**Values of density and mean nearest-neighbour distance in a set of crystals that contain tungsten**

The table lists the density and mean nearest-neighbour distance of 12 crystals that contain tungsten, calculated with PBEsol in VASP. The mean atomic mass is taken from the formulas. It is not an output of the calculations.

```json
[
  {"crystal": "Zr2VW3", "structure": "Cmmm", "density (g/cm³)": 13.00, "mean atomic mass (u)": 130.82, "mean nearest-neighbour distance (Å)": 2.68},
  {"crystal": "NbCo4Ir2W", "structure": "Amm2", "density (g/cm³)": 14.85, "mean atomic mass (u)": 112.11, "mean nearest-neighbour distance (Å)": 2.54},
  {"crystal": "W3PN2", "structure": "P-62c", "density (g/cm³)": 14.52, "mean atomic mass (u)": 101.75, "mean nearest-neighbour distance (Å)": 2.25},
  {"crystal": "WMo7", "structure": "P2/m", "density (g/cm³)": 11.53, "mean atomic mass (u)": 106.94, "mean nearest-neighbour distance (Å)": 2.71},
  {"crystal": "ZrW2", "structure": "cubic Laves", "density (g/cm³)": 13.98, "mean atomic mass (u)": 152.97, "mean nearest-neighbour distance (Å)": 2.84},
  {"crystal": "Ti4WN5", "structure": "Immm", "density (g/cm³)": 7.84, "mean atomic mass (u)": 44.53, "mean nearest-neighbour distance (Å)": 2.10},
  {"crystal": "W2Mo2Si5Ge3", "structure": "Amm2", "density (g/cm³)": 9.12, "mean atomic mass (u)": 76.49, "mean nearest-neighbour distance (Å)": 2.61},
  {"crystal": "Li8WO6", "structure": "R-3", "density (g/cm³)": 4.37, "mean atomic mass (u)": 22.36, "mean nearest-neighbour distance (Å)": 1.91},
  {"crystal": "Ti2VWO8", "structure": "Cmm2", "density (g/cm³)": 6.05, "mean atomic mass (u)": 38.21, "mean nearest-neighbour distance (Å)": 1.94},
  {"crystal": "VWO4", "structure": "Pc", "density (g/cm³)": 7.99, "mean atomic mass (u)": 49.80, "mean nearest-neighbour distance (Å)": 1.92},
  {"crystal": "NbCo4W", "structure": "F-43m", "density (g/cm³)": 11.92, "mean atomic mass (u)": 85.41, "mean nearest-neighbour distance (Å)": 2.46},
  {"crystal": "WMoO6", "structure": "Pmm2", "density (g/cm³)": 5.60, "mean atomic mass (u)": 46.97, "mean nearest-neighbour distance (Å)": 1.82}
]
```

The mean nearest-neighbour distance is usually larger where the mean atomic mass is higher. W3PN2 runs against this trend: its mean atomic mass is higher than that of W2Mo2Si5Ge3 (101.75 u against 76.49 u), yet its mean nearest-neighbour distance is smaller (2.25 Å against 2.61 Å). The largest mean nearest-neighbour distance in the table belongs to ZrW2 (2.84 Å), the smallest mean nearest-neighbour distance to WMoO6 (1.82 Å).